**Band gap and maximum atomic spin moment of crystals of three elements**

For this exercise I calculated the band gap and maximum atomic spin moment of 16 crystals of three elements with LDA, running GPAW, and collected the results in the table below. The crystal structures come from an earlier relaxation with r2SCAN+rVV10. The mean atomic mass in the table is not a result of the calculations. It follows from the formula alone. Measured band gaps are usually larger than those calculated with LDA.

```json
[
  {"crystal": "ReWTe4", "structure": "P-3m1", "band gap (eV)": 0.00, "max. spin moment of an atom (μB)": 0.00, "mean atomic mass (u)": 146.7},
  {"crystal": "ReWTe4", "structure": "P-6m2", "band gap (eV)": 0.00, "max. spin moment of an atom (μB)": 0.00, "mean atomic mass (u)": 146.7},
  {"crystal": "Ga2Fe2Te5", "structure": "P-3m1", "band gap (eV)": 0.00, "max. spin moment of an atom (μB)": 2.71, "mean atomic mass (u)": 98.8},
  {"crystal": "CrSiTe3", "structure": "R-3", "band gap (eV)": 0.47, "max. spin moment of an atom (μB)": 2.85, "mean atomic mass (u)": 92.6},
  {"crystal": "MnTeS", "structure": "P-6m2", "band gap (eV)": 0.00, "max. spin moment of an atom (μB)": 2.98, "mean atomic mass (u)": 71.5},
  {"crystal": "CrSiSe3", "structure": "R-3", "band gap (eV)": 0.57, "max. spin moment of an atom (μB)": 2.79, "mean atomic mass (u)": 63.4},
  {"crystal": "MnSb2S4", "structure": "C2/m", "band gap (eV)": 0.36, "max. spin moment of an atom (μB)": 4.14, "mean atomic mass (u)": 61.0},
  {"crystal": "ReTe2Cl12", "structure": "P-1", "band gap (eV)": 0.36, "max. spin moment of an atom (μB)": 1.95, "mean atomic mass (u)": 57.8},
  {"crystal": "Re2Cl5O4", "structure": "P1", "band gap (eV)": 0.37, "max. spin moment of an atom (μB)": 0.63, "mean atomic mass (u)": 55.8},
  {"crystal": "Ga2Fe2S5", "structure": "P-3m1", "band gap (eV)": 0.00, "max. spin moment of an atom (μB)": 3.04, "mean atomic mass (u)": 45.7},
  {"crystal": "TiV2S6", "structure": "P-31m", "band gap (eV)": 0.00, "max. spin moment of an atom (μB)": 0.46, "mean atomic mass (u)": 38.0},
  {"crystal": "NiPS3", "structure": "C2/m", "band gap (eV)": 0.26, "max. spin moment of an atom (μB)": 0.98, "mean atomic mass (u)": 37.2},
  {"crystal": "NiSb2F12", "structure": "P-1", "band gap (eV)": 1.01, "max. spin moment of an atom (μB)": 1.69, "mean atomic mass (u)": 35.3},
  {"crystal": "CrSiS3", "structure": "R-3", "band gap (eV)": 0.41, "max. spin moment of an atom (μB)": 2.71, "mean atomic mass (u)": 35.3},
  {"crystal": "CrSb2F12", "structure": "P-1", "band gap (eV)": 0.00, "max. spin moment of an atom (μB)": 3.37, "mean atomic mass (u)": 34.9},
  {"crystal": "CoH2O2", "structure": "P-3m1", "band gap (eV)": 0.00, "max. spin moment of an atom (μB)": 2.55, "mean atomic mass (u)": 18.6}
]
```

Among these crystals, knowing the maximum atomic spin moment tells me little about the mean atomic mass. I find a steady rise in the maximum atomic spin moment along CrSiS3 2.71 μB, CrSiSe3 2.79 μB, CrSiTe3 2.85 μB, a series in which just one element moves down a group. I split the table into the 4 crystals that contain rhenium and the remaining ones. Their mean maximum atomic spin moments are 0.65 μB and 2.52 μB.